# Computed maximum shift of a host atom and defect formation energy for point defects in crystals that contain indium

Below are PBEsol values of maximum shift of a host atom and defect formation energy for 14 point defects in crystals that contain indium, all calculated with Quantum ESPRESSO 7.5.

| crystal | crystal structure | defect | max. shift of a host atom (Å) | defect formation energy (eV) |
|---|---|---|---|---|
| MgIn2S4 | spinel | S interstitial, cell of 29 atoms | 0.89 | 1.338 |
| GaIn2As3 | I-4m2 | Ga vacancy, cell of 29 atoms | 0.28 | 3.206 |
| InTlS2 | R-3m | S vacancy, cell of 27 atoms | 0.15 | 2.392 |
| In5Sb2As3 | R3m | As-on-Sb antisite (site 1 of 2), cell of 30 atoms | 0.14 | -0.331 |
| YIn3N4 | Pm-3m | Y vacancy, cell of 31 atoms | 0.06 | 9.621 |
| GaInN2 | P3m1 | O interstitial, cell of 37 atoms | 0.61 | 0.392 |
| AlGaIn2O6 | P-6m2 | O vacancy (next to 1 Al), cell of 29 atoms | 0.17 | 4.729 |
| AlIn3As2P2 | Pm | Al-on-In antisite (site 3 of 3), cell of 32 atoms | 0.14 | -0.545 |
| ScInO3 | R-3 | Sc vacancy, cell of 39 atoms | 0.27 | 13.736 |
| ScInN2 | I4_1/amd | In-on-Sc antisite, cell of 32 atoms | 0.06 | 4.353 |
| Al3InO6 | R3 | Li interstitial, cell of 41 atoms | 0.24 | 1.025 |
| In4AsP3 | Amm2 | P vacancy (site 1 of 2), cell of 31 atoms | 0.74 | 2.258 |
| AlIn3N4 | P3m1 | In-on-Al antisite, cell of 32 atoms | 0.19 | 2.153 |
| YScGaInN4 | P2/m | In-on-Sc antisite, cell of 32 atoms | 0.13 | 4.240 |

Knowing the maximum shift of a host atom of a crystal here says little about its defect formation energy. Averaged over the 3 crystals that contain scandium, the defect formation energy is 7.443 eV, against 2.385 eV for the rest.